### Calculated extinction coefficient at 193 nm and density for crystals of two elements

For 6 crystals of two elements, the extinction coefficient at 193 nm and density were obtained from TPSS calculations carried out in VASP 6.6.1, and the results are compiled below. Mean atomic masses were obtained from the formulae rather than from the calculations.

```
crystal   structure  extinction coefficient at 193 nm  density (g/cm³)  mean atomic mass (u)
AlN        wurtzite                             0.785             3.23                  20.5
Ta2O5          C2/m                             1.172             5.62                  63.1
In2S3            Cc                             1.795             3.92                  65.2
Ni3Pt    Cu3Au type                             1.796            12.98                  92.8
Ga2S3            Cc                             1.906             3.48                  47.1
AlAs       wurtzite                             2.624             3.64                  51.0
```

The extinction coefficients at 193 nm range from 0.785 for AlN to 2.624 for AlAs. For the crystals considered here, mean atomic mass and extinction coefficient at 193 nm vary largely independently of each other.